**Computed defect formation energy and outward shift of the neighbours for a set of point defects in crystals that contain nitrogen**

The table lists the defect formation energy and outward shift of the neighbours of 11 point defects in crystals that contain nitrogen, calculated with LDA in VASP.

```
crystal,crystal structure,defect,defect formation energy (eV),mean outward shift of neighbours (Å)
InAlN2,I-42d,"Al-on-In antisite, cell of 32 atoms",-2.58,-0.187
B2PN,R3m,"B-on-P antisite, cell of 28 atoms",0.69,-0.150
Ga7InN8,P3m1,"N vacancy (site 3 of 8), cell of 47 atoms",4.25,-0.058
HfSi2N4,Pm,"N vacancy (site 8 of 8), cell of 27 atoms",5.23,-0.033
HfTiN2,P4/mmm,"Ti-on-Hf antisite, cell of 32 atoms",0.05,-0.028
GaInN2,P3m1,"N vacancy (next to 3 Ga and 1 In), cell of 35 atoms",3.09,0.016
ZrHfMoN3,P3m1,"Zr vacancy (site 1 of 2), cell of 47 atoms",2.69,0.046
Ti2CN,R-3m,"Ti vacancy, +1.5% biaxial strain in the (0001) plane, cell of 27 atoms",6.46,0.083
Nb3CN2,R32,"Nb vacancy, cell of 23 atoms",4.66,0.127
YScInN3,P3m1,"Y vacancy, cell of 23 atoms",8.92,0.136
Si5GeN8,I-4,"Si vacancy (site 2 of 2), cell of 27 atoms",11.11,0.191
```

In most cases, a higher defect formation energy was accompanied by a larger outward shift of the neighbours. Compared with the Zr vacancy in ZrHfMoN3, the N vacancy in HfSi2N4 had a higher defect formation energy (5.23 eV against 2.69 eV) but a smaller outward shift of the neighbours (−0.033 Å against 0.046 Å), contrary to the trend. The largest outward shift of the neighbours in the set belonged to the Si vacancy in Si5GeN8, at 0.191 Å, while the Al-on-In antisite in InAlN2 had the smallest outward shift of the neighbours, at −0.187 Å. The defects were treated as neutral. Their energies were taken relative to the pure elements as the reservoir for added or removed atoms.